**Memo on Poisson's ratio, transverse speed of sound and longitudinal speed of sound of crystals that contain silicon**

Below are the Poisson's ratio, transverse speed of sound and longitudinal speed of sound for 16 crystals that contain silicon. All values come from PET-OMat-S calculations that I ran in UPET 0.3.1.

```
crystal        structure  Poisson's ratio  transverse speed of sound (km/s)  longitudinal speed of sound (km/s)
TiSi2               Fddd           0.1917                              5.06                               8.198
Mo3Si5Ge              Cm           0.1844                              4.82                               7.742
TiV3Co4Si4            Pm           0.2776                              4.06                               7.324
VMn3Fe4Co4Si4      P-43m           0.2921                              3.70                               6.821
Ti2V2Si3Sn            Pm           0.3008                              3.41                               6.388
Si3Sn              P-4m2           0.2464                              3.46                               5.963
TiTaV2Si4           Pmm2           0.3736                              2.62                               5.837
Co2Ni2SiGe          P3m1           0.3954                              2.32                               5.583
AlCo4Si3Ge4        I-42m           0.3395                              2.75                               5.576
Si3Ge2Sn              Cm           0.2262                              3.25                               5.463
CoNiSi2Ge2           R3m           0.3787                              2.41                               5.453
TiIrSi2           Pmn2_1           0.4037                              2.04                               5.075
CoPt3Si3Ge            Pm           0.3227                              2.45                               4.782
Ta8Si7C            Fm-3m           0.3660                              2.17                               4.723
Mn2HgSi           P4/mmm           0.3400                              2.00                               4.067
AuSi           NiAs type           0.4592                              0.92                               3.361
```

The data show a positive link between longitudinal speed of sound and transverse speed of sound, although some crystals may not follow it. One exception is TiTaV2Si4: its longitudinal speed of sound is higher than that of Si3Ge2Sn (5.837 km/s against 5.463 km/s), yet its transverse speed of sound is lower (2.62 km/s against 3.25 km/s). These calculations do not show whether all of these crystals can be made. Some of them exist only on paper.